Calculated maximum zone-centre phonon frequency without LO shift, band gap and volume per atom of crystals of space group I4/mmm that contain sulfur

Listed below are the calculated maximum zone-centre phonon frequency without LO shift, band gap and volume per atom of 6 crystals of space group I4/mmm that contain sulfur. The calculations were done with r2SCAN in the unnamed code.

| crystal | max. phonon at Γ, no LO shift (cm⁻¹) | band gap (eV) | volume per atom (Å³) |
|---|---|---|---|
| Ba2HfSe2S2 | 343 | 1.0 | 28.912 |
| Ba2HfS4 | 359 | 1.2 | 27.619 |
| ThGeS | 260 | 0.0 | 22.508 |
| Zn2Sn3S5 | 311 | 0.0 | 22.293 |
| Th2SN2 | 584 | 2.3 | 19.761 |
| Mg3Zn2S5 | 335 | 1.1 | 17.063 |

Looking down the table, one sees that the band gap mostly follows the maximum zone-centre phonon frequency without LO shift: crystals with a higher maximum zone-centre phonon frequency without LO shift usually have a larger band gap. Ba2HfSe2S2 is an exception to this trend: its maximum zone-centre phonon frequency without LO shift is higher than that of Mg3Zn2S5 (343 cm⁻¹ against 335 cm⁻¹), yet its band gap is smaller (1.0 eV against 1.1 eV).